## Volume per atom and lattice parameter b of crystals of space group Pmmm that contain nitrogen

This table contains calculated values of the volume per atom and lattice parameter b for 11 crystals of space group Pmmm that contain nitrogen. The calculations were made with r2SCAN in VASP 6.6.1. Calculations of this kind do not establish that every crystal listed can be synthesised, and some are known only as hypothetical structures.

```
crystal,volume per atom (Å³),b (Å)
Ti2NbVN4,9.644,4.2691
HfTi3C2N2,10.451,4.3421
ZrHf3C3N,12.360,4.6147
Y3ScIn2N6,13.565,4.7577
Zr2CN,12.600,4.6503
Y3ScAl2N6,12.420,4.6339
Sc2GaInN4,11.328,4.5349
Zr5TiN6,11.693,4.5431
Sc3InN4,11.788,4.5596
YSc5N6,12.023,4.5911
YScAl2N4,11.039,4.4648
```

Y3ScIn2N6 has the largest volume per atom of the table, 13.565 Å³, and Ti2NbVN4 the smallest, 9.644 Å³. Sorted by the volume per atom, the crystals stand in exactly the same order as sorted by the lattice parameter b. The mean volume per atom is 10.596 Å³ for the 3 crystals that contain titanium and 12.140 Å³ for all others in the table.